Using Quantum ESPRESSO 7.5 with PBEsol, we computed density of states near the Fermi level, density and mean nearest-neighbour distance for 8 crystals of space group I4mm that contain tin. The values follow.

```
crystal     DOS within 0.2 eV of the Fermi level (states/eV per atom)  density (g/cm³)  mean nearest-neighbour distance (Å)
In2AuSn2                                                          0.5             9.23                                3.108
In2AgSn2                                                          0.5             8.00                                3.100
La2Sc2SiSn                                                        1.4             5.42                                3.011
CuAgSn                                                            0.3             9.35                                2.739
SnP                                                               0.2             5.74                                2.617
SnPbTeO2                                                          0.3             8.36                                2.425
SnPbSeO2                                                          0.4             8.29                                2.382
SnPbSO2                                                           0.3             7.75                                2.355
```

The mean nearest-neighbour distance and the density show no clear relation in this table. The density grows steadily down the group (SnPbSO2 7.75 g/cm³, SnPbSeO2 8.29 g/cm³, SnPbTeO2 8.36 g/cm³).